Calculated electron affinity and band gap for films that contain phosphorus

Entries: 6 films that contain phosphorus. Columns: electron affinity and band gap, as calculated with LAK in VASP 6.6.1. Relaxation was done separately, with PBEsol, ahead of these calculations.

| crystal | crystal structure | film | electron affinity (eV) | band gap (eV) |
|---|---|---|---|---|
| Al6SbAs2P3(100) | C2 | 6.0 Å | 5.0 | 0.411 |
| AlP(10-10) | wurtzite | 13.4 Å | 3.7 | 2.390 |
| BP(110) | zinc blende | 8.0 Å | 5.0 | 1.006 |
| Ga3In2As3P2(010) | Imm2 | 8.1 Å | 3.9 | 1.258 |
| InP(110) | – | 8 Å, P at the surface | 3.8 | 1.836 |
| Ga5Sb2As2P(11-20) | R3m | 8.2 Å | 3.9 | 1.158 |

In most cases a larger band gap comes with a smaller electron affinity. AlP(10-10) has the largest band gap (2.390 eV), Al6SbAs2P3(100) the smallest (0.411 eV). Of the entries, 3 contain arsenic. Their band gap averages 0.942 eV, that of the others 1.744 eV.